Crystals of three elements: calculated mean nearest-neighbour distance, density and minimum direct gap

Calculated with HSE06 in the unnamed plane-wave code, the mean nearest-neighbour distance, density and minimum direct gap of 10 crystals of three elements are collected in the table below. The column for mean atomic mass follows from each formula and is not an output of the calculations.

| crystal | mean nearest-neighbour distance (Å) | mean atomic mass (u) | density (g/cm³) | minimum direct gap (eV) |
|---|---|---|---|---|
| SrSnO3 (R-3c) | 2.144 | 50.9 | 6.4 | 3.7 |
| AgGaS2 (P3m1) | 2.446 | 60.4 | 5.3 | 2.1 |
| AlIn3N4 (P-43m) | 2.006 | 53.4 | 6.3 | 1.6 |
| Sc2Ge2O7 (C2/m) | 1.803 | 31.6 | 4.2 | 6.4 |
| AlAgO2 (P6_3/mmc) | 1.966 | 41.7 | 6.3 | 4.2 |
| SrHfO3 (R-3c) | 2.169 | 62.8 | 7.6 | 5.8 |
| ScGa3N4 (P-43m) | 1.978 | 38.8 | 5.3 | 3.7 |
| CdSnO3 (R3c) | 2.077 | 55.8 | 7.5 | 2.5 |
| Ba3Lu2O6 (I4/mmm) | 2.264 | 78.0 | 7.2 | 3.9 |
| CaHfF6 (Fm-3m) | 2.036 | 41.6 | 3.6 | 9.5 |

Where mean atomic mass is higher, density is usually higher too. Against the tendency, AgGaS2 shows a higher mean atomic mass than SrSnO3 (60.4 u vs. 50.9 u), while its density is lower (5.3 g/cm³ vs. 6.4 g/cm³). Why is AgGaS2 less dense than SrSnO3 when its atoms are heavier? Each atom takes up more room, 18.979 Å³ against 13.202 Å³, and that accounts for it.